# Calculated band gaps for crystals of space group R3m

The band gaps in the following table were computed in VASP with r2SCAN, for 13 crystals of space group R3m. I should mention that the geometries were relaxed with PBE+D3(BJ) before these calculations were done. The mean atomic mass is given by the formula alone, so it is not a calculated result.

```
crystal       band gap (eV)  mean atomic mass (u)
LaAlO3                1.741                  42.8
MoAsF                 1.290                  63.3
K4PbCS                1.164                  58.2
K4PbSeC               1.119                  64.9
MoS2                  0.865                  53.4
CdPbTe2               0.859                 143.7
MoTeSe                0.663                 100.8
MoTeS                 0.455                  85.2
Bi3SbTe6              0.354                 151.4
MnBiSbTe4             0.290                 128.0
In2Sb2Te3Se3          0.204                 109.3
ReTeSe                0.000                 130.9
ZnCdAsCl              0.000                  72.0
```

Although MoS2 and CdPbTe2 are close in band gap (0.865 eV against 0.859 eV), their mean atomic masses are well apart, at 53.4 u and 143.7 u. Crystals with a larger band gap mostly have a lower mean atomic mass. This does not hold for CdPbTe2 and ZnCdAsCl. Although CdPbTe2 has a larger band gap, 0.859 eV against 0.000 eV, its mean atomic mass of 143.7 u is higher than the 72.0 u of ZnCdAsCl. One limitation is that calculations of this kind can't tell whether all these crystals can be made. Some of them have only been described on paper.